### Calculated formation energy, elastic constant C13, elastic constant C12 and mean nearest-neighbour distance of crystals that contain aluminium

We compute the formation energy, elastic constant C13, elastic constant C12 and mean nearest-neighbour distance of 10 crystals that contain aluminium with PET-OMat-S, using UPET 0.3.1, and collect the results in the table below.

```
crystal              formation energy (eV/atom)  C13 (GPa)  C12 (GPa)  mean nearest-neighbour distance (Å)
InAlSb2 (P3m1)                          -0.1086       22.1      30.44                                 2.75
Al2GaSbN4 (P3m1)                        -0.5817       31.7      74.28                                 1.96
Al2In3AsP4 (R3m)                        -0.3489       34.1      41.18                                 2.47
Sc3Al3Ga2Ir (P-62m)                     -0.7798       71.0      45.67                                 2.68
Al2Co2Cu (R-3m)                          0.0159       77.2     109.79                                 2.46
Zn3Al5Au4 (P-42m)                       -0.3194       80.9      84.60                                 2.61
TiAl2Rh (R-3m)                          -0.4444       93.8      51.39                                 2.64
TiAl2Co3 (P-3m1)                        -0.6031       97.2     127.24                                 2.50
Al2Mo (I4/mmm)                          -0.1218      100.0     219.14                                 2.69
Sc2AlInN4 (P3m1)                        -1.1392      107.6     111.48                                 2.04
```

A higher elastic constant C13 mostly goes with a higher elastic constant C12 in this set. Compared with Al2GaSbN4, Sc3Al3Ga2Ir has a higher elastic constant C13 (71.0 GPa against 31.7 GPa), yet a lower elastic constant C12 (45.67 GPa against 74.28 GPa), contrary to the trend.